**Calculated maximum gap near the Fermi level and maximum atomic spin moment for point defects in crystals that contain oxygen**

Let's look at 15 point defects in crystals that contain oxygen. We use VASP with PBEsol+U to calculate their maximum gap near the Fermi level and maximum atomic spin moment, and the table sums them up. The structures we start from come out of an earlier relaxation with PBEsol, not with the method used here.

| crystal | crystal structure | defect | max. gap near the Fermi level (eV) | max. spin moment of an atom (μB) |
|---|---|---|---|---|
| MnFeC2O6 | R-3 | Ga-doped, cell of 40 atoms | 1.6 | 4.7 |
| MnGeO3 | R-3 | Bi-doped, cell of 40 atoms | 1.6 | 4.6 |
| La2AlFeO6 | C2/m | 4.17% N | 1.1 | 4.3 |
| Mn2O3 | Ia-3 | Mn vacancy (site 1 of 2), cell of 39 atoms | 0.3 | 3.9 |
| V2CoO6 | C2/m | Ti-doped, cell of 27 atoms | 0.6 | 3.0 |
| NiO | R-3m | H interstitial, cell of 29 atoms | 2.1 | 1.7 |
| In2O3 | R-3c | 25% Ce | 1.6 | 1.0 |
| ScAlO3 | R3m | Ti-doped, cell of 35 atoms | 2.1 | 0.9 |
| TiSi3O8 | Immm | N-doped, cell of 36 atoms | 1.4 | 0.5 |
| CaV2O6 | C2/m | W-doped, cell of 27 atoms | 2.5 | 0.5 |
| Mg2TiO4 | Imma | N-doped, cell of 28 atoms | 1.5 | 0.5 |
| HfO2 | P2_1/c | 12.5% Cu | 3.5 | 0.5 |
| ZnCdSiO4 | I2_12_12_1 | P-doped, cell of 28 atoms | 0.7 | 0.3 |
| CaZnO2 | P3m1 | Ag-doped, cell of 48 atoms | 1.4 | 0.3 |
| MgNiO3 | R-3 | Mg-on-Ni antisite, cell of 40 atoms | 1.4 | 0.3 |

Knowing the maximum gap near the Fermi level of a crystal here tells us little about its maximum atomic spin moment.